Given below are lattice parameter a, shear modulus and bulk modulus of 10 crystals of space group I-42m that contain sulfur, as calculated with r2SCAN using the unnamed code.

| crystal | a (Å) | shear modulus (GPa) | bulk modulus (GPa) |
|---|---|---|---|
| K2NaSbS4 | 7.77 | 7.39 | 20 |
| Li4CuAg3S4 | 5.88 | 20.64 | 60 |
| ZnAg2SnS4 | 5.48 | 17.96 | 62 |
| Zn4TeSe2S | 5.71 | 30.04 | 64 |
| GaCd2CuS4 | 5.56 | 24.27 | 70 |
| Cu2ZnSnS4 | 5.40 | 31.88 | 77 |
| Cu3AsS4 | 5.26 | 35.57 | 82 |
| ZnCu2GeS4 | 5.28 | 37.10 | 83 |
| TiZnCu2S4 | 5.35 | 23.77 | 84 |
| TaCu3S4 | 5.32 | 23.02 | 85 |

K2NaSbS4 has the largest lattice parameter a in the table, at 7.77 Å. Cu3AsS4 has the smallest, at 5.26 Å. A larger lattice parameter a mostly goes with a lower bulk modulus here. Against this trend, the bulk modulus of TiZnCu2S4 (84 GPa) is higher than that of Cu3AsS4 (82 GPa), even though the lattice parameter a of TiZnCu2S4 (5.35 Å) is larger than that of Cu3AsS4 (5.26 Å).